In the table below are the mean nearest-neighbour distance, electron affinity, surface energy and minimum direct gap of 6 films with (001) faces. These values were not taken from elsewhere but calculated by us with LDA in the unnamed code.

| crystal | crystal structure | film | mean nearest-neighbour distance (Å) | electron affinity (eV) | surface energy (J/m²) | minimum direct gap (eV) |
|---|---|---|---|---|---|---|
| Ga2O3(001) | C2/m | 5.6 Å | 1.812 | 5.523 | 1.06 | 1.556 |
| TiO2(001) | rutile | 5.8 Å | 1.778 | 4.349 | 1.35 | 2.775 |
| CaMoO4(001) | I4_1/a | 11.1 Å | 1.860 | 4.341 | 0.65 | 3.294 |
| SiO2(001) | rutile | 9.4 Å | 1.705 | 4.260 | 3.19 | 2.584 |
| ZnBi(001) | Pbca | 4.1 Å | 2.551 | 3.723 | 0.41 | 0.807 |
| LaYO3(001) | C2/m | 17.2 Å | 2.250 | 1.746 | 0.93 | 3.655 |

The mean nearest-neighbour distance ranges from 1.705 Å for SiO2(001) up to 2.551 Å for ZnBi(001). Looking across the table, the surface energy and the mean nearest-neighbour distance mostly move in opposite directions, so that a higher surface energy usually comes with a smaller mean nearest-neighbour distance. Against this trend, LaYO3(001) combines a higher surface energy than CaMoO4(001) (0.93 J/m² versus 0.65 J/m²) with a mean nearest-neighbour distance that is larger (2.250 Å versus 1.860 Å).